## Transverse speed of sound and volume per atom for crystals of space group P6_3/mmc

For 7 crystals of space group P6_3/mmc I ran EAM calculations in LAMMPS. The table shows the resulting transverse speed of sound and volume per atom. The mean atomic mass in the table is taken from the formula and is not a calculation result.

```
crystal  mean atomic mass (u)  transverse speed of sound (km/s)  volume per atom (Å³)
Mg                         24                             3.234                 22.73
TiAg3                      93                             1.904                 17.37
Au                        197                             1.206                 17.01
Ag3Pt                     130                             1.771                 16.07
Pd                        106                             2.032                 14.77
Ni2Mo                      71                             2.546                 12.78
CoCu3                      62                             2.459                 11.75
```

The transverse speed of sound and the mean atomic mass run against each other fairly well: a higher transverse speed of sound mostly means a lower mean atomic mass, with some exceptions. It doesn't hold for every pair. For Pd I get a transverse speed of sound of 2.032 km/s and a mean atomic mass of 106 u, for TiAg3 a transverse speed of sound of 1.904 km/s and a mean atomic mass of 93 u, so Pd has the higher transverse speed of sound but its mean atomic mass is higher. Of all the entries, Mg comes out with the highest transverse speed of sound (3.234 km/s), while the lowest transverse speed of sound belongs to Au (1.206 km/s).